### Data for crystals that contain antimony: density and volume per atom

The table lists the density and volume per atom of 12 crystals that contain antimony, calculated with AM05 in SIESTA 5.4.2. Unlike the other columns, the mean atomic mass requires no calculation beyond the formula.

| crystal | structure | density (g/cm³) | volume per atom (Å³) | mean atomic mass (u) |
|---|---|---|---|---|
| ScSb | P6_3/mmc | 4.5 | 30.8 | 83 |
| KCdSb | P4/nmm | 4.9 | 30.9 | 91 |
| In3SbAsP | Imm2 | 5.3 | 29.9 | 95 |
| Ga5Sb4As | I-4m2 | 5.4 | 28.0 | 91 |
| B4SbAs3 | Cm | 5.4 | 14.9 | 49 |
| GaInSbAs | Pmm2 | 5.4 | 29.1 | 95 |
| GaIn3Sb3As | Pmm2 | 5.5 | 32.2 | 107 |
| LiLaCdSb2 | Pmmm | 6.5 | 25.6 | 100 |
| PbSb2O6 | P-31m | 6.6 | 15.2 | 61 |
| CaCoNiSb2 | I-4m2 | 6.7 | 19.8 | 80 |
| BiSb | R3m | 8.3 | 33.0 | 165 |
| GaCu6Sb | Pmm2 | 9.0 | 13.2 | 72 |

A higher mean atomic mass mostly goes with a larger volume per atom in these crystals. An exception is LiLaCdSb2: its mean atomic mass is higher than that of ScSb (100 u against 83 u), yet its volume per atom is smaller (25.6 Å³ against 30.8 Å³). In3SbAsP and KCdSb also depart from the tendency. In3SbAsP has the higher mean atomic mass (95 u against 91 u), but its volume per atom, 29.9 Å³, is smaller than that of KCdSb, 30.9 Å³. No crystal in the table exceeds BiSb in volume per atom (33.0 Å³), and none falls below GaCu6Sb (13.2 Å³).